The entries of the following table give the volume per atom and formation energy of 10 crystals that contain arsenic, as computed with PBEsol in VASP. Of the quantities in the table, the mean atomic mass is the one that follows from the formula rather than from a calculation.

| crystal | structure | mean atomic mass (u) | volume per atom (Å³) | formation energy (eV/atom) |
|---|---|---|---|---|
| SrHg2As2 | R-3m | 128 | 27.270 | -0.335 |
| Al3Ga2InAs5P | Cm | 62 | 23.196 | -0.350 |
| LaRhAs | I4_1md | 106 | 21.381 | -1.140 |
| Al3Ga3As5N | Pm | 57 | 20.265 | -0.375 |
| La2GaCo2As | Imm2 | 90 | 20.091 | -0.611 |
| GaSbAsN | I2_12_12_1 | 70 | 19.467 | 0.122 |
| Ga3AsPN | P3m1 | 55 | 17.902 | -0.183 |
| Cu3AsP | Pmm2 | 59 | 15.765 | 0.074 |
| KAg2AsO4 | I-42m | 49 | 15.064 | -1.028 |
| BaMoAs2O8 | C2/m | 43 | 15.052 | -1.795 |

The two ends of the range in volume per atom are marked by SrHg2As2, with 27.270 Å³, and by BaMoAs2O8, with 15.052 Å³. Sorting the crystals by volume per atom reveals a general tendency for the mean atomic mass to be higher where the volume per atom is larger. Comparing Al3Ga2InAs5P with La2GaCo2As shows a departure from the tendency: Al3Ga2InAs5P has the larger volume per atom (23.196 Å³ versus 20.091 Å³) but the lower mean atomic mass (62 u versus 90 u). Whether all of these crystals can be made is not something calculations of this kind can show, and some exist only on paper.